Table of change in volume per atom and gap between filled and empty levels for point defects in crystals that contain oxygen

The table below lists the change in volume per atom and gap between filled and empty levels of 15 point defects in crystals that contain oxygen, calculated with r2SCAN in the unnamed plane-wave code.

```
crystal    crystal structure                                                               defect  change in volume (%)  gap between filled and empty levels (eV)
NbGaO4                  P2/c                                            V-doped, cell of 48 atoms                  −1.0                                     2.756
Nb2O5                   C2/c                                                                 5% V                  −0.7                                     2.565
LuScSi2O7                 C2                                            N-doped, cell of 33 atoms                   0.9                                     2.061
Ta2O5                   Cmmm                                            V-doped, cell of 28 atoms                  −1.5                                     2.001
Lu2TaNbO8                 P2                                            N-doped, cell of 24 atoms                   0.6                                     1.249
BaBiO3                  C2/m                                                               25% As                  −6.2                                     0.995
Zn3CdO4                   Pm  Sn-doped, −1.5% biaxial strain in the (001) plane, cell of 32 atoms                   1.0                                     0.968
Ca3SiO                  Imma                                            S-doped, cell of 30 atoms                   5.8                                     0.548
MgMoO4                  C2/m                                            V-doped, cell of 24 atoms                  −1.1                                     0.469
LiVMnO4                 Cmcm                                                              6.25% N                  −1.5                                     0.195
PbTiO3                  P4mm                                           Ta-doped, cell of 40 atoms                  −1.3                                     0.000
MgO                rock salt                                           As-doped, cell of 54 atoms                   2.3                                     0.000
TiNiO3                   R-3                                           Nb-doped, cell of 40 atoms                   1.2                                     0.000
KNbO3                   Amm2                                           Sr-doped, cell of 30 atoms                  −1.5                                     0.000
YVO4                  I4_1/a                                           Hf-doped, cell of 24 atoms                   2.7                                     0.000
```

Sorting by change in volume per atom does not bring the gap between filled and empty levels into any recognisable order. Averaged over the 4 crystals that contain niobium, the gap between filled and empty levels is 1.643 eV. The remaining crystals average 0.658 eV.